The table lists the elastic constant C33 and mean nearest-neighbour distance of 9 crystals that contain magnesium. All values were calculated with CHGNet 0.3.0 in the chgnet package.

```
crystal        structure  C33 (GPa)  mean nearest-neighbour distance (Å)
MgBe2As2           P-3m1        119                                2.363
Mg3WPb3Sb2O14       P321         89                                1.990
MgCd2HgO4            R3m        131                                2.149
Mg2Cd3S5           I-4m2         62                                2.513
MgMoPb2O6           I4/m        155                                2.105
MgCd2CoO4            R3m        160                                2.046
Mg2Cd3Se5          I-4m2         58                                2.645
Mg2Cd3Te5          I-4m2         41                                2.837
MgBe2N2            P-3m1        319                                1.856
```

In most pairs of crystals, the one with the higher elastic constant C33 had the smaller mean nearest-neighbour distance. MgCd2HgO4 and Mg3WPb3Sb2O14 did not fit this. The elastic constant C33 of MgCd2HgO4 was higher (131 GPa against 89 GPa), but its mean nearest-neighbour distance, 2.149 Å, was larger than the 1.990 Å of Mg3WPb3Sb2O14. The highest elastic constant C33 in the table belonged to MgBe2N2 (319 GPa), the lowest to Mg2Cd3Te5 (41 GPa).